Crystals of space group I4/mmm: mean nearest-neighbour distance, shear modulus and Poisson's ratio

Here we have calculated the mean nearest-neighbour distance, shear modulus and Poisson's ratio for 12 crystals of space group I4/mmm, using rigid-ion Morse as the method and LAMMPS as the program, and collected the results in a table.

```
crystal        mean nearest-neighbour distance (Å)  shear modulus (GPa)  Poisson's ratio
Ca4Ti2SiGeO12                                 2.01                111.1             0.26
Mg4ZnO5                                       2.10                103.0             0.25
Ba4ZrTiSn2O12                                 2.20                 91.9             0.26
Ca4ZnO5                                       2.27                 68.6             0.27
Ba2SrCaSn4O12                                 2.20                 67.7             0.31
Ba3Zr2O7                                      2.27                 66.7             0.28
Ba3Sn2O7                                      2.24                 58.5             0.29
Ba2ZrO4                                       2.27                 54.8             0.29
Sr2SiO4                                       2.06                 54.2             0.32
Ba2SnO4                                       2.24                 48.7             0.29
CaZn2O3                                       2.08                 48.7             0.34
Sr3Al2O6                                      2.03                 35.8             0.36
```

Of all the crystals listed, Ca4Ti2SiGeO12 has the highest shear modulus (111.1 GPa) and Sr3Al2O6 the lowest (35.8 GPa). There is a clear inverse trend between the shear modulus and the Poisson's ratio. On the whole, the crystals with a higher shear modulus show a lower Poisson's ratio. Not every pair follows the trend, however. Ba2SrCaSn4O12 has a higher shear modulus than Ba3Sn2O7, with 67.7 GPa compared with 58.5 GPa, but its Poisson's ratio of 0.31 is higher than the 0.29 of Ba3Sn2O7.